### Results for crystals of space group Cmme, densities

Below are 7 crystals of space group Cmme with their densities. The values were calculated with r2SCAN, using GPAW. For completeness: the mean atomic mass is derived from the formula alone.

```
crystal	mean atomic mass (u)	density (g/cm³)
TaW	182.39	17.890
WMo	139.90	14.673
Hf4CN2	107.71	13.141
AgMo	101.91	10.232
Zn3AsP	60.41	5.300
NbMoSi4	50.20	5.937
ZrMoSi4	49.92	5.522
```

The density ranges from 5.300 g/cm³ for Zn3AsP to 17.890 g/cm³ for TaW. Crystals with a higher density mostly have a higher mean atomic mass as well, though not without exceptions. Not every pair follows the tendency. NbMoSi4 has a higher density than Zn3AsP (5.937 g/cm³ against 5.300 g/cm³), yet its mean atomic mass of 50.20 u is lower than the 60.41 u of Zn3AsP. Zn3AsP is less dense than NbMoSi4 because its volume per atom is larger, 18.925 Å³ against 14.041 Å³. This holds although its atoms are heavier, as density is mean atomic mass over volume per atom.